## Crystals of space group P2_1/c: band gaps

The band gaps of 8 crystals of space group P2_1/c follow. They were calculated with Quantum ESPRESSO, using r2SCAN. The geometries come from an earlier relaxation with PBEsol. The mass column needs no calculation. The formula fixes it.

| crystal | band gap (eV) | mean atomic mass (u) |
|---|---|---|
| HfO2 | 4.289 | 70 |
| FeNiB2 | 0.000 | 34 |
| ZrHfO4 | 4.254 | 56 |
| BaPS3 | 3.472 | 53 |
| ZrS2 | 0.893 | 52 |
| ZrO2 | 4.186 | 41 |
| TiO2 | 2.744 | 27 |
| Ni3P2O8 | 2.388 | 28 |

Of all entries, HfO2 has the largest band gap: 4.289 eV. At the other end is FeNiB2, with 0.000 eV. In most cases a larger band gap goes with a higher mean atomic mass. This is a tendency, not a law. An exception: TiO2 has a larger band gap than FeNiB2 (2.744 eV against 0.000 eV). Its mean atomic mass is lower all the same (27 u against 34 u). The mean band gap is 3.572 eV for the 5 crystals that contain oxygen, and 1.455 eV for the rest.